**A worked example: mean nearest-neighbour distance and surface energy in films with (111) faces**

Here we look at 11 films with (111) faces. For each one, the mean nearest-neighbour distance and surface energy were computed with EAM, using LAMMPS, and the results are collected in the table.

```
crystal     crystal structure    film  mean nearest-neighbour distance (Å)  surface energy (J/m²)
W(111)                    bcc  14.6 Å                               2.6810                    3.0
TaCo3(111)         Cu3Au type   6.3 Å                               2.5483                    2.1
Fe(111)                   bcc   6.5 Å                               2.4459                    2.0
AgPt3(111)         Cu3Au type   4.5 Å                               2.6178                    1.8
Ni(111)                   fcc  18.0 Å                               2.4792                    1.6
Fe3Pd(111)         Cu3Au type   6.5 Å                               2.5715                    1.4
Pd(111)                   fcc   9.0 Å                               2.6909                    1.2
Au(111)                   fcc  16.5 Å                               2.8123                    1.2
AgAu3(111)         Cu3Au type   4.7 Å                               2.7345                    0.9
Al(111)                   fcc  11.5 Å                               2.8601                    0.9
MgAg3(111)         Cu3Au type   7.1 Å                               2.8764                    0.8
```

Of all the crystals listed, W(111) has the highest surface energy and MgAg3(111) the lowest surface energy, with 3.0 J/m² and 0.8 J/m². As a rough rule, crystals with a larger mean nearest-neighbour distance tend to have a lower surface energy. The trend breaks for W(111) and Ni(111): W(111) has a larger mean nearest-neighbour distance (2.6810 Å, against 2.4792 Å for Ni(111)), but the surface energy of W(111) is higher, at 3.0 J/m² against 1.6 J/m².